Calculated maximum zone-centre phonon frequency without LO shift, volume per atom, density and density of states near the Fermi level of crystals of space group Pm-3m

Using r2SCAN in VASP, we obtained the maximum zone-centre phonon frequency without LO shift, volume per atom, density and density of states near the Fermi level of 7 crystals of space group Pm-3m. The table shows them.

<table>
<tr><th>crystal</th><th>max. phonon at Γ, no LO shift (cm⁻¹)</th><th>volume per atom (Å³)</th><th>density (g/cm³)</th><th>DOS within 0.2 eV of the Fermi level (states/eV per atom)</th></tr>
<tr><td>Lu3InC</td><td>402</td><td>21.7</td><td>9.995</td><td>0.1</td></tr>
<tr><td>Ni4N</td><td>577</td><td>10.1</td><td>8.180</td><td>1.4</td></tr>
<tr><td>Cr3GaO</td><td>552</td><td>11.1</td><td>7.242</td><td>0.8</td></tr>
<tr><td>Lu3AlC</td><td>406</td><td>21.1</td><td>8.857</td><td>0.1</td></tr>
<tr><td>Y3InN</td><td>408</td><td>22.2</td><td>5.905</td><td>0.4</td></tr>
<tr><td>HfIn3N4</td><td>484</td><td>12.8</td><td>9.419</td><td>0.3</td></tr>
<tr><td>CdNi3C</td><td>531</td><td>11.2</td><td>8.876</td><td>0.8</td></tr>
</table>

For maximum zone-centre phonon frequency without LO shift, Ni4N stands at the top with 577 cm⁻¹. Lu3InC stands at the bottom with 402 cm⁻¹. A trend links the two properties. When the maximum zone-centre phonon frequency without LO shift is higher, the density of states near the Fermi level is usually higher as well. HfIn3N4 and Y3InN go against this trend. The maximum zone-centre phonon frequency without LO shift of HfIn3N4 is higher (484 cm⁻¹ against 408 cm⁻¹). Yet its density of states near the Fermi level is lower: 0.3 states/eV per atom against 0.4 states/eV per atom.